### Computed change in volume per atom and distance to the site's neighbours for germanium-doped crystals

Listed below are 10 germanium-doped crystals with their change in volume per atom and distance to the site's neighbours, all calculated with PET-OMAD-S using UPET 0.3.1.

| crystal | crystal structure | defect | change in volume (%) | mean distance to neighbours (Å) |
|---|---|---|---|---|
| Al3Cu2 | P-3m1 | Ge-doped, cell of 30 atoms | 0.770 | 2.52 |
| AlInAg2Se4 | I-4 | Ge-doped, cell of 32 atoms | 0.675 | 2.44 |
| La3Al11 | Immm | Ge-doped, cell of 28 atoms | 0.129 | 3.06 |
| GaIn2P3 | Imm2 | Ge-doped, cell of 30 atoms | 0.121 | 2.36 |
| GaIn3O6 | R3 | Ge-doped, cell of 40 atoms | −0.060 | 1.95 |
| Al12W | Im-3 | Ge-doped, cell of 26 atoms | −0.137 | 2.83 |
| TiAl4Cu | I4/mmm | Ge-doped, cell of 24 atoms | −0.546 | 2.66 |
| AlInAs2 | R3m | Ge-doped, −1.2% biaxial strain in the (0001) plane, cell of 28 atoms | −0.830 | 2.46 |
| AlGaInSb3 | Cm | Ge-doped, cell of 36 atoms | −1.048 | 2.53 |
| AlB2SbP2 | P3m1 | Ge-doped, cell of 24 atoms | −2.509 | 2.08 |

The change in volume per atom ranges from −2.509 % for Ge-doped AlB2SbP2 to 0.770 % for Ge-doped Al3Cu2. In this set, the change in volume per atom does not follow the distance to the site's neighbours in any clear way.